Change in volume per atom, substitution energy and distance to the site's neighbours for a set of point defects in crystals that contain tantalum

Using MACE-MPA-0 in MACE, we obtain the change in volume per atom, substitution energy and distance to the site's neighbours of 7 point defects in crystals that contain tantalum. The table below lists the results.

```
crystal       crystal structure                      defect  change in volume (%)  substitution energy (eV)  mean distance to neighbours (Å)
TiTaMo6                  P4/mmm  Zr-doped, cell of 32 atoms                   1.0                     0.593                             2.79
Ta                          bcc  Mo-doped, cell of 32 atoms                  -0.5                    -0.351                             2.82
Y3TaO7                     Cmcm  Sr-doped, cell of 44 atoms                   1.6                     1.870                             2.64
Ba2LaTaCu2O8             P4/mmm  In-doped, cell of 28 atoms                   3.0                    -1.345                             2.12
TaNb3Al12                  Pmmm  Zr-doped, cell of 32 atoms                   1.2                    -0.086                             2.83
TaNbCo6                  P4/mmm  Zr-doped, cell of 32 atoms                   1.0                     0.410                             2.63
ScTaO4                     P2/c   Y-doped, cell of 24 atoms                   2.6                    -0.120                             2.26
```

The table shows a general tendency for the change in volume per atom to decrease as the distance to the site's neighbours increases, although not in every case. Zr-doped TaNb3Al12 and Zr-doped TiTaMo6 go against this tendency: Zr-doped TaNb3Al12 has the larger distance to the site's neighbours (2.83 Å against 2.79 Å), yet its change in volume per atom is larger (1.2 % against 1.0 %).

The distance to the site's neighbours is largest for Zr-doped TaNb3Al12, at 2.83 Å, and smallest for In-doped Ba2LaTaCu2O8, at 2.12 Å. With 2.82 Å and 2.83 Å, the distance to the site's neighbours of Mo-doped Ta and Zr-doped TaNb3Al12 is almost equal, while the change in volume per atom is -0.5 % for Mo-doped Ta and 1.2 % for Zr-doped TaNb3Al12.

Only neutral defects appear, and the reference for exchanged atoms is the pure elements.